Crystals that contain aluminium: formation energies

Values of formation energies for 9 crystals that contain aluminium are given below. They were computed with Quantum ESPRESSO using PBEsol. The mean atomic mass listed for each crystal follows directly from its formula.

```json
[
  {"crystal": "Ti4Al2PC", "structure": "P-3m1", "formation energy (eV/atom)": -0.7131, "mean atomic mass (u)": 36.05},
  {"crystal": "AlGaIn2B2As6", "structure": "Cm", "formation energy (eV/atom)": -0.0378, "mean atomic mass (u)": 66.46},
  {"crystal": "GaAlSb2", "structure": "R-3m", "formation energy (eV/atom)": 0.0242, "mean atomic mass (u)": 85.06},
  {"crystal": "Al5InSb6", "structure": "P3m1", "formation energy (eV/atom)": -0.0946, "mean atomic mass (u)": 81.69},
  {"crystal": "Sr4Li4Al3Sn", "structure": "P3m1", "formation energy (eV/atom)": -0.1884, "mean atomic mass (u)": 48.16},
  {"crystal": "AlB2PN2", "structure": "Imm2", "formation energy (eV/atom)": -0.5393, "mean atomic mass (u)": 17.93},
  {"crystal": "AlAu", "structure": "R-3m", "formation energy (eV/atom)": -0.3111, "mean atomic mass (u)": 111.98},
  {"crystal": "AlSbP2Cl2", "structure": "P2/m", "formation energy (eV/atom)": -0.3266, "mean atomic mass (u)": 46.93},
  {"crystal": "Al5BP3N3", "structure": "Cm", "formation energy (eV/atom)": -0.5307, "mean atomic mass (u)": 23.39}
]
```

Of all entries, GaAlSb2 has the highest formation energy, at 0.0242 eV/atom, and Ti4Al2PC the lowest, at −0.7131 eV/atom. In most cases, the higher the mean atomic mass, the higher the formation energy. The tendency does not hold for AlAu compared with AlGaIn2B2As6. Although AlAu has the higher mean atomic mass (111.98 u, against 66.46 u for AlGaIn2B2As6), its formation energy of −0.3111 eV/atom is lower than the −0.0378 eV/atom of AlGaIn2B2As6. The 4 crystals that contain phosphorus have a mean formation energy of −0.5274 eV/atom. For the others, the mean is −0.1215 eV/atom.